### Transverse speed of sound and lattice parameter a for a set of crystals of the CsCl type

This table holds the transverse speed of sound and lattice parameter a that I calculated for 13 crystals of the CsCl type. The calculations were done with PET-OMAD-S in UPET.

| crystal | transverse speed of sound (km/s) | a (Å) |
|---|---|---|
| AlRu | 3.5 | 2.97 |
| TiRu | 3.4 | 3.04 |
| MgRh | 2.9 | 3.08 |
| GaRu | 2.9 | 2.99 |
| RuGe | 2.8 | 3.00 |
| ScPd | 2.2 | 3.27 |
| CaCd | 2.0 | 3.77 |
| YAu | 1.8 | 3.55 |
| LuHg | 1.5 | 3.59 |
| TaV | 1.4 | 3.13 |
| LiTl | 1.4 | 3.42 |
| RbI | 1.3 | 4.35 |
| CsAu | 1.0 | 4.16 |

Sorting by lattice parameter a shows a tendency: the crystals with a larger lattice parameter a mostly have a lower transverse speed of sound. An exception is CaCd: its lattice parameter a (3.77 Å) is larger than that of TaV (3.13 Å), yet its transverse speed of sound (2.0 km/s) is higher than that of TaV (1.4 km/s).